# Table: Debye temperature, density and longitudinal speed of sound of crystals of two elements

Here you find 6 crystals of two elements, each with its Debye temperature, density and longitudinal speed of sound. These numbers come from r2SCAN calculations run in VASP 6.6.1.

```json
[
  {"crystal": "SeO3", "structure": "R-3c", "elastic Debye temperature (K)": 790.5, "density (g/cm³)": 5.52, "longitudinal speed of sound (km/s)": 7.827},
  {"crystal": "TaSi2", "structure": "P6_222", "elastic Debye temperature (K)": 558.4, "density (g/cm³)": 9.09, "longitudinal speed of sound (km/s)": 6.668},
  {"crystal": "IrO2", "structure": "Pa-3", "elastic Debye temperature (K)": 540.2, "density (g/cm³)": 12.64, "longitudinal speed of sound (km/s)": 6.473},
  {"crystal": "ZrO2", "structure": "P4_2/nmc", "elastic Debye temperature (K)": 523.2, "density (g/cm³)": 6.04, "longitudinal speed of sound (km/s)": 6.966},
  {"crystal": "NiPt", "structure": "P4/mmm", "elastic Debye temperature (K)": 354.7, "density (g/cm³)": 16.23, "longitudinal speed of sound (km/s)": 4.798},
  {"crystal": "InPt3", "structure": "Cu3Au type", "elastic Debye temperature (K)": 264.1, "density (g/cm³)": 17.92, "longitudinal speed of sound (km/s)": 4.201}
]
```

The order by density is the exact reverse of the order by longitudinal speed of sound, without a single exception. Of all crystals here, SeO3 comes out with the lowest density, 5.52 g/cm³. At the other end is InPt3, with 17.92 g/cm³.